Calculated change in volume per atom and distance to the site's neighbours of point defects in crystals that contain zinc

Listed below are change in volume per atom and distance to the site's neighbours of 11 point defects in crystals that contain zinc. Every value was calculated with PBE using SIESTA 5.4.2.

| crystal | crystal structure | defect | change in volume (%) | mean distance to neighbours (Å) |
|---|---|---|---|---|
| MgZn3O4 | Pmm2 | 6.25% N | 0.4 | 2.016 |
| MgZnO2 | P3m1 | 25% Ga | 2.2 | 2.031 |
| ZnCuO2 | P3m1 | 25% Y | 6.4 | 2.150 |
| Zn3P2S8 | P-4n2 | Al-doped, cell of 26 atoms | 0.0 | 2.303 |
| Cu2ZnSnS4 | I-4 | 12.5% Mn, −0.8% biaxial strain in the (001) plane | 1.2 | 2.369 |
| ZnCuS2 | P-4m2 | 25% In | 3.6 | 2.493 |
| ZnTe | I-4m2 | 12.5% Cl, +1.2% biaxial strain in the (001) plane | -0.5 | 2.629 |
| ZnHg2SeS2 | P3m1 | 25% Br | 5.2 | 2.956 |
| Zn5TeSe4 | I-4m2 | 10% Sb | 4.3 | 2.958 |
| MgZn2 | P6_3/mmc | 8.33% Li | -0.5 | 3.052 |
| Ba4MgZnAs4 | I222 | 12.5% Cs | 1.6 | 3.605 |

Comparing the distance to the site's neighbours with the change in volume per atom row by row gives no clear pattern. The 3 crystals that contain copper have a mean change in volume per atom of 3.7 %, the others one of 1.6 %.